Table of maximum shift of a host atom, defect formation energy and outward shift of the neighbours for silicon vacancies in crystals that contain arsenic

This table records the maximum shift of a host atom, defect formation energy and outward shift of the neighbours calculated for 7 silicon vacancies in crystals that contain arsenic. VASP was used with PBEsol throughout.

<table>
<tr><th>crystal</th><th>crystal structure</th><th>defect</th><th>max. shift of a host atom (Å)</th><th>defect formation energy (eV)</th><th>mean outward shift of neighbours (Å)</th></tr>
<tr><td>Cd2SiGeAs4</td><td>I-4</td><td>Si vacancy, cell of 31 atoms</td><td>0.6</td><td>2.533</td><td>−0.6</td></tr>
<tr><td>TaSiAs</td><td>P4/nmm</td><td>Si vacancy, cell of 23 atoms</td><td>0.1</td><td>2.291</td><td>0.0</td></tr>
<tr><td>Be2SiGeAs4</td><td>I-4</td><td>Si vacancy, cell of 39 atoms</td><td>0.2</td><td>3.528</td><td>−0.2</td></tr>
<tr><td>ZnSiAs2</td><td>I-42d</td><td>Si vacancy, −1% biaxial strain in the (001) plane, cell of 31 atoms</td><td>0.3</td><td>3.016</td><td>−0.3</td></tr>
<tr><td>Si3As4</td><td>P-43m</td><td>Si vacancy, cell of 27 atoms</td><td>0.8</td><td>0.989</td><td>−0.6</td></tr>
<tr><td>FeSiAs</td><td>half-Heusler</td><td>Si vacancy, cell of 23 atoms</td><td>0.1</td><td>1.301</td><td>0.1</td></tr>
<tr><td>Be2Si2As3P</td><td>Pm</td><td>Si vacancy (next to 3 As and 1 P), cell of 31 atoms</td><td>0.3</td><td>2.398</td><td>−0.2</td></tr>
</table>

Crystals with a larger maximum shift of a host atom mostly had a smaller outward shift of the neighbours.